**Calculated distance to the site's neighbours and change in volume per atom across silicon-doped crystals**

Calculations with PBE+D3(BJ) in the unnamed plane-wave code supplied the distance to the site's neighbours and change in volume per atom shown here for 13 silicon-doped crystals.

| crystal | crystal structure | defect | mean distance to neighbours (Å) | change in volume (%) |
|---|---|---|---|---|
| Ga3InSe4 | P2_1/m | Si-doped, cell of 32 atoms | 2.40 | -1.55 |
| Ga2In2TeSe3 | P3m1 | Si-doped, cell of 32 atoms | 2.45 | 0.12 |
| Ga2In2Se3S | P3m1 | Si-doped, +1% biaxial strain in the (0001) plane, cell of 32 atoms | 2.45 | -0.32 |
| AlBPN | P-6m2 | Si-doped, cell of 36 atoms | 1.71 | -3.47 |
| Ga3InTe2Se2 | P3m1 | Si-doped, cell of 32 atoms | 2.40 | -1.29 |
| SbAs7 | Pm | Si-doped, cell of 32 atoms | 2.49 | -0.64 |
| AsPO4 | Pnma | Si-doped, cell of 48 atoms | 1.64 | 0.86 |
| Sb4Te3Se3 | Pm | Si-doped, cell of 40 atoms | 2.83 | -1.42 |
| InSe | R3m | Si-doped, cell of 28 atoms | 2.44 | -0.72 |
| As | Cmce | Si-doped, cell of 24 atoms | 2.44 | -1.37 |
| Ga8Te2Se3S3 | P3m1 | Si-doped, cell of 48 atoms | 2.55 | -0.32 |
| GaIn3Se4 | P3m1 | Si-doped, cell of 32 atoms | 2.45 | -0.18 |
| Sb2Te3 | R-3m | Si-doped, cell of 35 atoms | 2.89 | -1.47 |

Comparing distance to the site's neighbours with change in volume per atom across the entries reveals no clear pattern. Mean distance to the site's neighbours: 2.74 Å for the 3 crystals that contain antimony, 2.29 Å for the others.